# The effective hole mass and band gap of crystals that contain gallium from calculation

I ran PBEsol calculations in ABINIT for 12 crystals that contain gallium, and the table gives their effective hole mass and band gap. The mean atomic mass column is derived from the formulas, not from the calculations.

\begin{tabular}{lrrrr}
\hline
crystal & structure & hole mass (mₑ) & mean atomic mass (u) & band gap (eV) \\
\hline
AlGa2InAs2P2 & Pm & 0.15 & 61.63 & 0.400 \\
Ga3AsP2 & P3m1 & 0.16 & 57.67 & 1.169 \\
Ga6AsP5 & Cm & 0.19 & 54.01 & 1.395 \\
AlGa5P6 & P3m1 & 0.23 & 46.79 & 1.455 \\
AlGa2InP4 & Pm & 0.23 & 50.64 & 1.139 \\
Al4GaP5 & Cm & 0.32 & 33.25 & 1.452 \\
Ga5InN6 & Cm & 0.41 & 45.62 & 1.183 \\
Al5Ga3N8 & Cm & 0.64 & 28.51 & 3.183 \\
Al10GaInN12 & C2/m & 0.75 & 25.94 & 3.421 \\
MgGaInO4 & Imma & 1.36 & 38.98 & 2.219 \\
AlGa2InO6 & R3 & 1.69 & 37.72 & 2.661 \\
Ga4GeO8 & C2/m & 2.99 & 36.89 & 2.243 \\
\hline
\end{tabular}

The effective hole mass and the band gap tend to move together in this set: crystals with a larger effective hole mass usually have a larger band gap. The tendency does not hold for Ga4GeO8 and Al10GaInN12. With 2.99 mₑ against 0.75 mₑ, Ga4GeO8 has the larger effective hole mass, but its band gap, 2.243 eV, is smaller than that of Al10GaInN12, 3.421 eV. I split the table into the 3 crystals that contain oxygen and the others. The mean effective hole mass is 2.01 mₑ in the first group and 0.34 mₑ in the second. In this set, Ga4GeO8 has the largest effective hole mass and AlGa2InAs2P2 the smallest effective hole mass, with values of 2.99 mₑ and 0.15 mₑ.

The calculations here do not establish that each crystal can be made. A few of them exist only on paper.